This section looks at 8 films with (100) faces that contain chlorine. For each of them, the mean nearest-neighbour distance and surface energy were calculated with PET-OMat-S, using UPET.

| crystal | crystal structure | film | mean nearest-neighbour distance (Å) | surface energy (J/m²) |
|---|---|---|---|---|
| Cs2CdCl4(100) | I4/mmm | 8.1 Å | 2.87 | 0.147 |
| Na5I2Cl3(100) | C2/m | 12.3 Å | 2.78 | 0.220 |
| LaClO(100) | P4/nmm | 12.4 Å | 2.57 | 0.592 |
| PbSbClO2(100) | Cmcm | 11.4 Å | 2.31 | 0.443 |
| SrBiClO2(100) | Cmcm | 11.4 Å | 2.38 | 0.819 |
| PrClO(100) | P4/nmm | 4.0 Å | 2.50 | 0.417 |
| Al2Ga2P3Cl3(100) | C2 | 5.1 Å | 2.38 | 0.455 |
| Na4AgCl5(100) | Immm | 4.0 Å | 2.63 | 0.186 |

- The mean nearest-neighbour distance ranges from 2.31 Å for PbSbClO2(100) up to 2.87 Å for Cs2CdCl4(100).
- The mean nearest-neighbour distance and the surface energy tend to move in opposite directions, so a larger mean nearest-neighbour distance usually comes with a lower surface energy.
- An exception is LaClO(100): its mean nearest-neighbour distance is larger than that of PbSbClO2(100) (2.57 Å against 2.31 Å), yet its surface energy is higher (0.592 J/m² against 0.443 J/m²).